# Calculated maximum gap near the Fermi level, defect formation energy and maximum shift of a host atom of point defects in crystals that contain silicon

The table below lists maximum gap near the Fermi level, defect formation energy and maximum shift of a host atom for 8 point defects in crystals that contain silicon, all calculated at the PBEsol level with GPAW.

\begin{tabular}{lrrrrr}
\hline
crystal & crystal structure & defect & max. gap near the Fermi level (eV) & defect formation energy (eV) & max. shift of a host atom (Å) \\
\hline
Si5Ge3 & P3m1 & Ge-on-Si antisite (site 3 of 5), cell of 32 atoms & 0.201 & -0.096 & 0.0 \\
Si5Ge & I-4m2 & Cu interstitial, cell of 31 atoms & 0.210 & 1.342 & 0.1 \\
SiGe7 & C2/m & Si-on-Ge antisite (site 5 of 5), cell of 32 atoms & 0.219 & -0.045 & 0.0 \\
Si4Ge5Sn & I-4 & H interstitial, cell of 41 atoms & 0.452 & 1.230 & 0.5 \\
SiC3 & R3m & C-on-Si antisite, −0.75\% biaxial strain in the (0001) plane, cell of 28 atoms & 1.466 & -0.532 & 0.2 \\
Si3Ge3N8 & R3 & H interstitial, cell of 29 atoms & 2.882 & 2.249 & 0.2 \\
Si2GeN4 & P2\_1/m & Ge-on-Si antisite (site 1 of 2), cell of 28 atoms & 3.475 & 2.507 & 0.1 \\
Si3GeO8 & C2 & F interstitial, cell of 25 atoms & 3.884 & 0.480 & 0.8 \\
\hline
\end{tabular}

With some exceptions, the crystals whose maximum shift of a host atom is larger also show a larger maximum gap near the Fermi level. The trend does not hold for the H interstitial in Si4Ge5Sn and the Ge-on-Si antisite in Si2GeN4. Although the H interstitial in Si4Ge5Sn has the larger maximum shift of a host atom (0.5 Å against 0.1 Å), its maximum gap near the Fermi level is smaller: 0.452 eV against 3.475 eV.

In these results, defects are neutral and energies refer to atoms exchanged with the pure elements.